**Results for crystals that contain germanium: maximum atomic spin moments**

Using FLEUR, LDA (VWN) calculations were carried out for 9 crystals that contain germanium. The table holds their calculated maximum atomic spin moments. All structures were taken from prior relaxations with PBEsol. The mean atomic masses were derived from the formulas alone.

| crystal | structure | max. spin moment of an atom (μB) | mean atomic mass (u) |
|---|---|---|---|
| Mn3Ge | Pm-3n | 0.5 | 59 |
| Co2Ge | Pnma | 0.4 | 63 |
| TiCo6Si3Ge3 | P3m1 | 0.0 | 54 |
| Mn2AlGaGe2 | P4mm | 1.7 | 59 |
| CeAg2Ge2 | I4/mmm | 0.7 | 100 |
| YFe2Ge2 | I4/mmm | 0.4 | 69 |
| CeCo2Ge2 | I4/mmm | 0.0 | 81 |
| LuFe6Si3Ge3 | P-6m2 | 1.1 | 62 |
| Co2Ni2SiGe | P3m1 | 0.0 | 56 |

For the 4 entries that contain cobalt, the mean maximum atomic spin moment came to 0.1 μB. For the others it came to 0.9 μB. In this set, the mean atomic mass did not follow the maximum atomic spin moment in any clear way.